**Calculated ionisation energy, surface energy relative to the bulk and H2, band gap and electron affinity of films with (110) faces**

To get a feel for how such data can be read, we start from a table of 6 films with (110) faces. Their ionisation energy, surface energy relative to the bulk and H2, band gap and electron affinity were calculated with PBE in VASP.

```
crystal    crystal structure              film  ionisation energy (eV)  surface energy against bulk and H2 (J/m²)  band gap (eV)  electron affinity (eV)
SiC(110)         zinc blende  10.8 Å, H-capped                     5.1                                      -0.08            1.8                    3.26
SiGe(110)        zinc blende   5.9 Å, H-capped                     4.7                                       0.23            1.5                    3.20
Si(110)              diamond  13.6 Å, H-capped                     4.7                                       0.14            0.9                    3.75
GeSn(110)        zinc blende   6.6 Å, H-capped                     4.7                                       0.41            0.8                    3.82
SnC(110)         zinc blende   9.0 Å, H-capped                     4.5                                      -0.24            1.7                    2.84
C(110)               diamond   5.1 Å, H-capped                     3.5                                      -0.81            2.4                    1.15
```

There is a clear inverse trend between the band gap and the electron affinity. On the whole, the crystals with a larger band gap show a smaller electron affinity. Not every pair follows the trend, however. SiC(110) has a larger band gap than SiGe(110), with 1.8 eV compared with 1.5 eV, but its electron affinity of 3.26 eV is larger than the 3.20 eV of SiGe(110). It can also help to split the table into groups. The 3 crystals that contain carbon have a mean electron affinity of 2.42 eV, while the rest have a mean of 3.59 eV. Of all the crystals listed, GeSn(110) has the largest electron affinity (3.82 eV) and C(110) the smallest (1.15 eV).